Below are 11 crystals that contain arsenic with their density of states near the Fermi level, elastic constant C44 and elastic constant C12. Each value was calculated in the unnamed code with PBEsol.

```
crystal	structure	DOS within 0.2 eV of the Fermi level (states/eV per atom)	C44 (GPa)	C12 (GPa)
LaAs	rock salt	0.111	28.6	22.29
Li5HfAs2N	P4/mmm	0.106	41.6	29.88
AgPbAs	P4_2/mmc	0.251	3.4	32.60
ZnTlAsSe	R3m	0.033	19.2	38.17
ZrZn4Sb2As2	P4/mmm	0.293	21.5	39.70
Y4ScAs5	I4/m	0.128	38.7	43.28
AlB4As2P3	R3m	0.074	72.3	43.89
Fe3As	Pm-3n	0.663	58.8	93.55
ScIrAs	P-62m	0.574	69.3	125.09
ZrPd7As2	I4/mmm	0.439	68.8	134.08
AlNi5As	P4/mmm	0.197	114.8	139.24
```

AlNi5As has the highest elastic constant C12 in the table, 139.24 GPa. LaAs has the lowest elastic constant C12, 22.29 GPa. Crystals with a higher elastic constant C12 mostly have a higher elastic constant C44 as well. There are exceptions. The trend does not hold for ZrZn4Sb2As2 and Li5HfAs2N. Elastic constant C12: 39.70 GPa for ZrZn4Sb2As2, 29.88 GPa for Li5HfAs2N. Elastic constant C44: 21.5 GPa for ZrZn4Sb2As2, 41.6 GPa for Li5HfAs2N. So ZrZn4Sb2As2 has the higher elastic constant C12, but its elastic constant C44 is lower. This also happens for AgPbAs and LaAs. AgPbAs has a higher elastic constant C12 than LaAs (32.60 GPa vs. 22.29 GPa). Its elastic constant C44 is still lower than that of LaAs (3.4 GPa vs. 28.6 GPa). Not all of these crystals may be possible to make. Calculations of this kind do not show this. Some exist only on paper.